The maximum gap near the Fermi level and maximum atomic spin moment given here for 10 point defects in crystals that contain oxygen came from PBEsol+D3 calculations run in SIESTA. The crystal structures had been relaxed with PBE before these calculations.

| crystal | crystal structure | defect | max. gap near the Fermi level (eV) | max. spin moment of an atom (μB) |
|---|---|---|---|---|
| In2Ge2O7 | C2/m | 14.3% N | 0.4 | 0.74 |
| In2O3 | R-3c | In vacancy, cell of 29 atoms | 0.6 | 0.56 |
| ZnO | wurtzite | N-doped, cell of 36 atoms | 0.7 | 0.39 |
| Ga3InO6 | Cm | Ga vacancy (site 1 of 3), cell of 29 atoms | 0.8 | 0.65 |
| SnSiO4 | P-42_1m | Sn vacancy, cell of 23 atoms | 1.5 | 0.51 |
| CsAlO2 | Fd-3m | Sn-doped, cell of 32 atoms | 1.9 | 0.33 |
| AlInO3 | R32 | Al vacancy, cell of 39 atoms | 2.1 | 0.30 |
| Mg3ZnO4 | Cmmm | Mg vacancy (site 1 of 2), cell of 31 atoms | 3.1 | 0.20 |
| Ca4Al6SO12 | I-43m | Al vacancy, cell of 45 atoms | 3.4 | 0.56 |
| SiGeO4 | I-4 | Ga-doped, cell of 30 atoms | 4.1 | 0.22 |

The maximum gap near the Fermi level was largest for Ga-doped SiGeO4 and smallest for In2Ge2O7 with 14.3% N, with values of 4.1 eV and 0.4 eV. Where the maximum atomic spin moment was larger, the maximum gap near the Fermi level was mostly smaller. An example that did not follow was the Al vacancy in Ca4Al6SO12 against Sn-doped CsAlO2. The maximum atomic spin moment was 0.56 μB for the Al vacancy in Ca4Al6SO12 and 0.33 μB for Sn-doped CsAlO2, yet the maximum gap near the Fermi level of the Al vacancy in Ca4Al6SO12 (3.4 eV) was larger than that of Sn-doped CsAlO2 (1.9 eV). Averaged over the 4 crystals that contain indium, the maximum gap near the Fermi level was 1.0 eV. For the remaining crystals the mean was 2.4 eV.